The following values of the surface energy, work function, mean nearest-neighbour distance and density of states near the Fermi level refer to 6 films that contain tungsten and were obtained from rev-vdW-DF2 calculations performed with CP2K.

| crystal | crystal structure | film | surface energy (J/m²) | work function (eV) | mean nearest-neighbour distance (Å) | DOS within 0.2 eV of the Fermi level (states/eV per atom) |
|---|---|---|---|---|---|---|
| WP2(100) | C2/m | 14.9 Å | 1.8 | 5.0 | 2.4181 | 0.5 |
| NbW2(10-10) | CdI2 type | 15.6 Å | 3.7 | 4.4 | 2.6864 | 0.7 |
| WSiGe(110) | I4mm | 18.4 Å | 2.2 | 4.6 | 2.5912 | 0.5 |
| WMo(010) | Cmmm | 4.4 Å | 3.2 | 4.7 | 2.5840 | 1.1 |
| WSi2(001) | I4/mmm | 3.9 Å | 2.6 | 4.7 | 2.5501 | 1.0 |
| WMo2(001) | Fmmm | 13.4 Å | 3.1 | 4.7 | 2.6863 | 0.8 |

Of all entries, the mean nearest-neighbour distance is largest for NbW2(10-10) and smallest for WP2(100), the values being 2.6864 Å and 2.4181 Å respectively. A tendency can be seen for the mean nearest-neighbour distance to be smaller in those crystals whose work function is larger. The tendency does not hold for WMo2(001) and WSiGe(110). With a work function of 4.7 eV, WMo2(001) exceeds WSiGe(110) (4.6 eV) in this respect, but its mean nearest-neighbour distance of 2.6863 Å is larger than that of WSiGe(110), which is 2.5912 Å.